## Reading a table of crystals of three elements: Young's modulus and heat capacity at 300 K

Here 19 crystals of three elements are set out with their Young's modulus and heat capacity at 300 K. None of these figures is measured: each was computed with PET-OMAD-S in UPET.

```
crystal           Young's modulus (GPa)  isobaric heat capacity at 300 K (J/(K·mol of atoms))
MgZnS2 (P-4m2)                     61.7                                                  22.3
GaBO3 (R-3c)                      266.4                                                  15.8
CdPdF6 (R-3)                       40.8                                                  20.9
Sc3InB (Pm-3m)                    116.9                                                  22.5
ZnCdO2 (R3m)                       71.2                                                  20.9
ZrHf3C4 (Pm-3m)                   373.3                                                  19.3
Ca3PbSe4 (Pm-3m)                   73.6                                                  24.6
MgCdTe2 (Cm)                       32.3                                                  24.0
GaCuS2 (I-42d)                     90.1                                                  22.6
Zr4PN3 (Pm-3m)                    267.7                                                  21.2
NaSnN (P6_3mc)                     98.3                                                  21.9
Cd4SeS3 (P-43m)                    42.7                                                  23.5
B3SbAs2 (I-4m2)                   213.4                                                  18.0
TiSi3O8 (Pmmm)                    414.6                                                  15.7
CdSiAs2 (I-42d)                    80.8                                                  22.9
LaYSe2 (P4/mmm)                    62.4                                                  24.8
LaAgPb2 (P4/nmm)                   52.6                                                  25.7
Hf4C3N (Pm-3m)                    416.8                                                  19.3
SrCa3Te4 (Pm-3m)                   57.1                                                  25.0
```

The heat capacity at 300 K is highest for LaAgPb2 (25.7 J/(K·mol of atoms)) and lowest for TiSi3O8 (15.7 J/(K·mol of atoms)). The heat capacity at 300 K and the Young's modulus broadly move in opposite directions: the crystals with a higher heat capacity at 300 K are, for the most part, those with a lower Young's modulus. Compare Ca3PbSe4 with CdPdF6: Ca3PbSe4 has the higher heat capacity at 300 K, 24.6 J/(K·mol of atoms) as against 20.9 J/(K·mol of atoms), and yet its Young's modulus (73.6 GPa) is higher than that of CdPdF6 (40.8 GPa).